# Computed lattice parameter a and Drude plasma energy of crystals of the CsCl type

The table below lists the lattice parameter a and Drude plasma energy of 11 crystals of the CsCl type. All values were calculated with AM05 in VASP.

| crystal | a (Å) | Drude plasma energy (eV) |
|---|---|---|
| AlCu | 2.96 | 7.48 |
| OsSi | 2.93 | 6.08 |
| CoGe | 2.88 | 5.95 |
| YAu | 3.55 | 5.36 |
| YCu | 3.43 | 5.17 |
| AlRh | 2.97 | 4.92 |
| HfOs | 3.21 | 4.55 |
| AlIr | 2.99 | 4.34 |
| GaCo | 2.84 | 4.29 |
| AlCo | 2.82 | 4.06 |
| YMg | 3.77 | 3.85 |

The lattice parameter a ranged from 2.82 Å for AlCo to 3.77 Å for YMg. Sorting the crystals by lattice parameter a did not bring them into any recognisable order of Drude plasma energy. Going down the group in the series AlCo 2.82 Å, AlRh 2.97 Å, AlIr 2.99 Å, the lattice parameter a rose each time. The 3 crystals that contain yttrium had a mean lattice parameter a of 3.58 Å, while the mean for the remaining crystals was 2.95 Å.